## Crystals of space group Pmm2: maximum zone-centre phonon frequency without LO shift and Debye temperature

Calculated values of the maximum zone-centre phonon frequency without LO shift and Debye temperature are reported here for 15 crystals of space group Pmm2. All calculations used PET-OMat-S as implemented in UPET.

```json
[
  {"crystal": "Zn3Ga2Ag3", "max. phonon at Γ, no LO shift (cm⁻¹)": 170.5, "elastic Debye temperature (K)": 206.99},
  {"crystal": "Co3Ag3Sn2", "max. phonon at Γ, no LO shift (cm⁻¹)": 189.8, "elastic Debye temperature (K)": 208.97},
  {"crystal": "InCu6Bi", "max. phonon at Γ, no LO shift (cm⁻¹)": 211.3, "elastic Debye temperature (K)": 250.64},
  {"crystal": "CoCu4Ag3", "max. phonon at Γ, no LO shift (cm⁻¹)": 212.3, "elastic Debye temperature (K)": 251.03},
  {"crystal": "Co2Ni3Pd2Pt", "max. phonon at Γ, no LO shift (cm⁻¹)": 240.9, "elastic Debye temperature (K)": 385.64},
  {"crystal": "ZnSnAsP", "max. phonon at Γ, no LO shift (cm⁻¹)": 301.2, "elastic Debye temperature (K)": 301.24},
  {"crystal": "GaIn3SbP3", "max. phonon at Γ, no LO shift (cm⁻¹)": 315.6, "elastic Debye temperature (K)": 264.57},
  {"crystal": "Al2CoNi", "max. phonon at Γ, no LO shift (cm⁻¹)": 363.3, "elastic Debye temperature (K)": 481.47},
  {"crystal": "ZrWN2", "max. phonon at Γ, no LO shift (cm⁻¹)": 563.5, "elastic Debye temperature (K)": 587.99},
  {"crystal": "Sc5In3N8", "max. phonon at Γ, no LO shift (cm⁻¹)": 582.0, "elastic Debye temperature (K)": 628.50},
  {"crystal": "TiTa2NbN4", "max. phonon at Γ, no LO shift (cm⁻¹)": 631.0, "elastic Debye temperature (K)": 660.54},
  {"crystal": "ZrNb3N4", "max. phonon at Γ, no LO shift (cm⁻¹)": 637.1, "elastic Debye temperature (K)": 654.96},
  {"crystal": "Ca2NbFeO6", "max. phonon at Γ, no LO shift (cm⁻¹)": 748.8, "elastic Debye temperature (K)": 448.41},
  {"crystal": "MnCoB4", "max. phonon at Γ, no LO shift (cm⁻¹)": 848.8, "elastic Debye temperature (K)": 900.65},
  {"crystal": "V2SnPbH2", "max. phonon at Γ, no LO shift (cm⁻¹)": 1140.6, "elastic Debye temperature (K)": 286.50}
]
```

The table shows a tendency for Debye temperature and maximum zone-centre phonon frequency without LO shift to increase together: where the Debye temperature is higher, the maximum zone-centre phonon frequency without LO shift is mostly higher. The tendency does not hold for ZrWN2 compared with V2SnPbH2. Although the Debye temperature of ZrWN2 is higher, 587.99 K as opposed to 286.50 K, its maximum zone-centre phonon frequency without LO shift of 563.5 cm⁻¹ is lower than the 1140.6 cm⁻¹ of V2SnPbH2.